The table below lists the density of states near the Fermi level, mean nearest-neighbour distance and density of 9 crystals that contain titanium, calculated with PW91 in Quantum ESPRESSO 7.5. The mean atomic mass is not a calculated result. It follows directly from the chemical formula.

| crystal | DOS within 0.2 eV of the Fermi level (states/eV per atom) | mean atomic mass (u) | mean nearest-neighbour distance (Å) | density (g/cm³) |
|---|---|---|---|---|
| TiSi (Cmmm) | 0.60 | 37.98 | 2.632 | 4.30 |
| Ti3TaSi4 (Pmmm) | 0.62 | 54.61 | 2.601 | 6.03 |
| TiNbSi2 (Pmmm) | 0.58 | 49.24 | 2.601 | 5.32 |
| TiTaSi2 (Pmmm) | 0.54 | 71.25 | 2.598 | 7.72 |
| Ti3VSi4 (Pmmm) | 0.64 | 38.36 | 2.575 | 4.47 |
| Ti3WSi4 (Pmmm) | 0.61 | 54.97 | 2.570 | 6.20 |
| TiMoSi2 (Pmmm) | 0.55 | 50.00 | 2.567 | 5.73 |
| TiVSi2 (Pmmm) | 0.72 | 38.74 | 2.553 | 4.65 |
| TiN (rock salt) | 0.43 | 30.94 | 2.123 | 5.37 |

Across the table, the mean nearest-neighbour distance does not follow the mean atomic mass in any obvious way.